**Values of band gaps for crystals of space group Pnma that contain oxygen**

Calculations with GLLB-SC in GPAW gave band gaps for 10 crystals of space group Pnma that contain oxygen. The table collects the results. The crystal structures had been relaxed beforehand with PBEsol. The column of mean atomic mass needs no calculation. The formula fixes it.

| crystal | band gap (eV) | mean atomic mass (u) |
|---|---|---|
| Ba2SiO4 | 8.7 | 52.39 |
| CaTiO3 | 4.6 | 27.19 |
| NaNbO3 | 4.3 | 32.78 |
| PbCO3 | 5.7 | 53.44 |
| CaCO3 | 7.4 | 20.02 |
| CdSeO3 | 5.3 | 47.88 |
| ScAlO3 | 7.9 | 23.99 |
| SrSnO3 | 4.1 | 50.87 |
| NaSbO3 | 3.3 | 38.55 |
| SrHfO3 | 7.4 | 62.82 |

No clear link between the band gap and the mean atomic mass appears in these data. The band gap ranges from 3.3 eV for NaSbO3 to 8.7 eV for Ba2SiO4.